# Table of distance to the site's neighbours and change in volume per atom for sodium-doped crystals

The table below lists the distance to the site's neighbours and change in volume per atom of 10 sodium-doped crystals, as calculated with PET-OMat-S+D3(BJ) in UPET.

\begin{tabular}{lrrrr}
\hline
crystal & crystal structure & defect & mean distance to neighbours (Å) & change in volume (\%) \\
\hline
AlN & wurtzite & Na-doped, cell of 48 atoms & 2.173 & 2.019 \\
SiC & P6\_3mc & Na-doped, cell of 32 atoms & 2.208 & 2.707 \\
GaN & wurtzite & Na-doped, cell of 36 atoms & 2.214 & 1.944 \\
LiHF2 & R-3m & Na-doped, cell of 64 atoms & 2.218 & 2.258 \\
MgSnO3 & R-3 & Na-doped, cell of 40 atoms & 2.283 & 2.013 \\
LiTaO3 & R3c & Na-doped, cell of 40 atoms & 2.317 & 2.090 \\
Ca2Nb2O7 & Fd-3m & Na-doped, cell of 44 atoms & 2.391 & 0.396 \\
Sr3Sc2O6 & I4/mmm & Na-doped, cell of 33 atoms & 2.645 & -0.744 \\
KMgF3 & cubic perovskite & Na-doped, cell of 35 atoms & 2.798 & -1.002 \\
Mg2IBr3 & P3m1 & Na-doped, cell of 24 atoms & 2.834 & 0.731 \\
\hline
\end{tabular}

When the crystals are compared in pairs, the one with the larger distance to the site's neighbours usually has the smaller change in volume per atom. Compare Na-doped LiTaO3 and Na-doped GaN: the distance to the site's neighbours is larger for Na-doped LiTaO3 (2.317 Å against 2.214 Å), whereas the change in volume per atom of Na-doped LiTaO3 is larger (2.090 % against 1.944 %). This does not follow the tendency.